**A table of degree of spin polarisation near the Fermi level and net spin moment per atom for crystals of two elements**

This table brings together 6 crystals of two elements and their degree of spin polarisation near the Fermi level and net spin moment per atom. The numbers come from PBE calculations run in CP2K. Unlike the other columns, the mean atomic mass needs no calculation: it comes straight from the formula.

| crystal | structure | mean atomic mass (u) | degree of spin polarisation (%) | net moment per atom (μB) |
|---|---|---|---|---|
| Fe4C | Pm-3m | 47.08 | 59 | 1.69 |
| FeNi | P4/mmm | 57.27 | 53 | 1.68 |
| MnB | Cmcm | 32.87 | 3 | 0.92 |
| FeB | Cmcm | 33.33 | 43 | 0.76 |
| Ag2Ru | antifluorite | 105.60 | 38 | 0.64 |
| RhRu | CsCl type | 101.99 | 32 | 0.50 |

No crystal here goes above the degree of spin polarisation near the Fermi level of Fe4C, which is 59 %, or below that of MnB, which is 3 %. If you sort the crystals by degree of spin polarisation near the Fermi level, the net spin moment per atom generally climbs along with it, if not at every single step. Ag2Ru goes against this: its degree of spin polarisation near the Fermi level is higher than that of MnB (38 % against 3 %), yet its net spin moment per atom is smaller (0.64 μB against 0.92 μB). The 3 crystals that contain iron have a mean degree of spin polarisation near the Fermi level of 52 %. The others average 24 %.